This data set lists the mean nearest-neighbour distance and surface energy of 16 films with (11-20) faces that contain sulfur, all calculated with PET-OMAD-S+D3(BJ) in UPET.

| crystal | crystal structure | film | mean nearest-neighbour distance (Å) | surface energy (J/m²) |
|---|---|---|---|---|
| Al2CS(11-20) | R3m | 6.9 Å | 1.9859 | 1.583 |
| ZnS(11-20) | wurtzite | 5.7 Å | 2.2569 | 0.769 |
| Zn4CdS5(11-20) | R3m | 5.8 Å | 2.2792 | 0.734 |
| Zn2SeS(11-20) | P3m1 | 5.8 Å | 2.2929 | 0.682 |
| GaCuTeS(11-20) | R3m | 7.9 Å | 2.3007 | 0.593 |
| MgZn2SeS2(11-20) | P3m1 | 7.8 Å | 2.3040 | 0.732 |
| MgZnSeS(11-20) | R3m | 8.0 Å | 2.3286 | 0.742 |
| ZnCdSeS(11-20) | R3m | 4.1 Å | 2.3312 | 0.564 |
| Zn2Cd2TeS3(11-20) | P3m1 | 4.0 Å | 2.3414 | 0.437 |
| MgZnHgS3(11-20) | P3m1 | 7.9 Å | 2.3453 | 0.631 |
| Mg5SeS4(11-20) | R3m | 6.0 Å | 2.3905 | 0.822 |
| In2S3(11-20) | R-3 | 6.5 Å | 2.4479 | 0.609 |
| Cd5SeS4(11-20) | R3m | 4.2 Å | 2.4548 | 0.550 |
| Cd2SeS(11-20) | R3m | 4.2 Å | 2.4768 | 0.523 |
| Hg3TeS2(11-20) | P3m1 | 4.3 Å | 2.5049 | 0.333 |
| Hg5Te2Se2S(11-20) | R3m | 6.6 Å | 2.6136 | 0.389 |

The largest mean nearest-neighbour distance in the table belongs to Hg5Te2Se2S(11-20), at 2.6136 Å. The smallest belongs to Al2CS(11-20), at 1.9859 Å. The surface energy and the mean nearest-neighbour distance tend to run in opposite directions here: a higher surface energy usually comes with a smaller mean nearest-neighbour distance. Not every pair follows the trend. Mg5SeS4(11-20), whose surface energy is higher than that of GaCuTeS(11-20) (0.822 J/m² versus 0.593 J/m²), has a mean nearest-neighbour distance of 2.3905 Å, which is larger than the 2.3007 Å found for GaCuTeS(11-20).